**Overview of density, Debye temperature, Poisson's ratio and volume per atom in crystals of space group Imm2 that contain sulfur**

All 17 crystals of space group Imm2 that contain sulfur in the table were calculated in UPET 0.3.1 with PET-OMAD-S, and the density, Debye temperature, Poisson's ratio and volume per atom given are the resulting values.

<table>
<tr><th>crystal</th><th>density (g/cm³)</th><th>elastic Debye temperature (K)</th><th>Poisson's ratio</th><th>volume per atom (Å³)</th></tr>
<tr><td>Mg3SeS2</td><td>2.5</td><td>288.23</td><td>0.3663</td><td>23.675</td></tr>
<tr><td>Mg3Se2S</td><td>2.9</td><td>242.19</td><td>0.3784</td><td>24.890</td></tr>
<tr><td>Sc2GeSeS3</td><td>3.9</td><td>383.14</td><td>0.2468</td><td>20.602</td></tr>
<tr><td>ZnCd2S3</td><td>4.7</td><td>253.82</td><td>0.3488</td><td>22.747</td></tr>
<tr><td>ZnCd4Se2S3</td><td>5.2</td><td>218.79</td><td>0.3553</td><td>24.742</td></tr>
<tr><td>Zn7Se6S</td><td>5.2</td><td>280.09</td><td>0.3034</td><td>21.890</td></tr>
<tr><td>Zn3TeSeS</td><td>5.2</td><td>263.40</td><td>0.3091</td><td>23.044</td></tr>
<tr><td>Zn5TeSe3S</td><td>5.3</td><td>270.42</td><td>0.3025</td><td>22.771</td></tr>
<tr><td>Cd5TeSe2S2</td><td>5.5</td><td>187.19</td><td>0.3625</td><td>27.761</td></tr>
<tr><td>LiIn2BiSeS</td><td>5.5</td><td>158.66</td><td>0.3447</td><td>28.134</td></tr>
<tr><td>Cd3TeSeS</td><td>5.5</td><td>179.37</td><td>0.3635</td><td>28.838</td></tr>
<tr><td>ZnCdHgS3</td><td>5.7</td><td>223.12</td><td>0.3561</td><td>22.923</td></tr>
<tr><td>Cd2HgS3</td><td>5.8</td><td>191.32</td><td>0.3767</td><td>24.916</td></tr>
<tr><td>Cd2HgSe2S</td><td>6.3</td><td>170.66</td><td>0.3749</td><td>27.163</td></tr>
<tr><td>ZrHfSi2SeS</td><td>7.1</td><td>425.44</td><td>0.2379</td><td>17.093</td></tr>
<tr><td>Hg3SeS2</td><td>7.8</td><td>152.71</td><td>0.3805</td><td>26.442</td></tr>
<tr><td>TaNbCS</td><td>10.1</td><td>526.09</td><td>0.2498</td><td>13.117</td></tr>
</table>

The Debye temperature and the volume per atom run roughly against each other in this table, in that a higher Debye temperature usually comes with a smaller volume per atom. This does not hold for Mg3SeS2 and ZnCd2S3. The Debye temperature of Mg3SeS2 is higher (288.23 K against 253.82 K), but its volume per atom of 23.675 Å³ is larger than the 22.747 Å³ of ZnCd2S3. Of the crystals in the table, 4 contain mercury. Their mean Debye temperature is 184.45 K, while that of the others is 282.83 K. In this set, Hg3SeS2 has the lowest Debye temperature, at 152.71 K, and TaNbCS the highest Debye temperature, at 526.09 K.

Some of these crystals exist only on paper, and calculations like these do not show which of them can be made.